### Calculated shear modulus, elastic constant C11 and transverse speed of sound of crystals that contain oxygen

The table covers 17 crystals that contain oxygen. Their shear modulus, elastic constant C11 and transverse speed of sound were obtained from calculations with MACE-MPA-0 in MACE.

<table>
<tr><th>crystal</th><th>shear modulus (GPa)</th><th>C11 (GPa)</th><th>transverse speed of sound (km/s)</th></tr>
<tr><td>Zn2CdCu2O5 (R3m)</td><td>24.49</td><td>156</td><td>2.1</td></tr>
<tr><td>Na6SbAsO8 (P23)</td><td>14.08</td><td>92</td><td>2.1</td></tr>
<tr><td>Ca2Zn3O5 (R3m)</td><td>19.30</td><td>139</td><td>2.2</td></tr>
<tr><td>InSb2BrO4 (P4/mmm)</td><td>34.89</td><td>173</td><td>2.3</td></tr>
<tr><td>SrZrO2 (R3m)</td><td>31.58</td><td>156</td><td>2.6</td></tr>
<tr><td>Ba4CaO5 (I4/m)</td><td>37.35</td><td>117</td><td>2.6</td></tr>
<tr><td>Ba3Ga2O6 (I4/mmm)</td><td>43.12</td><td>134</td><td>2.7</td></tr>
<tr><td>NaNbO3 (R3c)</td><td>40.14</td><td>180</td><td>3.0</td></tr>
<tr><td>Y3MgO (Pm-3m)</td><td>41.85</td><td>112</td><td>3.1</td></tr>
<tr><td>YScIn2O6 (P-3m1)</td><td>54.92</td><td>229</td><td>3.2</td></tr>
<tr><td>CaCdO2 (P4/mmm)</td><td>56.13</td><td>185</td><td>3.2</td></tr>
<tr><td>GaInO3 (R3m)</td><td>66.84</td><td>245</td><td>3.2</td></tr>
<tr><td>YAl2BiO6 (P-3m1)</td><td>65.56</td><td>208</td><td>3.3</td></tr>
<tr><td>ScGa3B4O12 (R32)</td><td>65.15</td><td>350</td><td>3.9</td></tr>
<tr><td>LaScAl2O6 (P4/mmm)</td><td>104.29</td><td>325</td><td>4.4</td></tr>
<tr><td>SrGeO3 (cubic perovskite)</td><td>120.08</td><td>281</td><td>4.5</td></tr>
<tr><td>MgZnAl4O8 (F-43m)</td><td>98.85</td><td>276</td><td>5.0</td></tr>
</table>

Across the table, transverse speed of sound and shear modulus largely rise together. ScGa3B4O12 has a higher transverse speed of sound than GaInO3, 3.9 km/s against 3.2 km/s, but a lower shear modulus, 65.15 GPa against 66.84 GPa. This runs against the trend. The mean transverse speed of sound is 4.2 km/s for the 3 crystals that contain aluminium and 2.9 km/s for all others.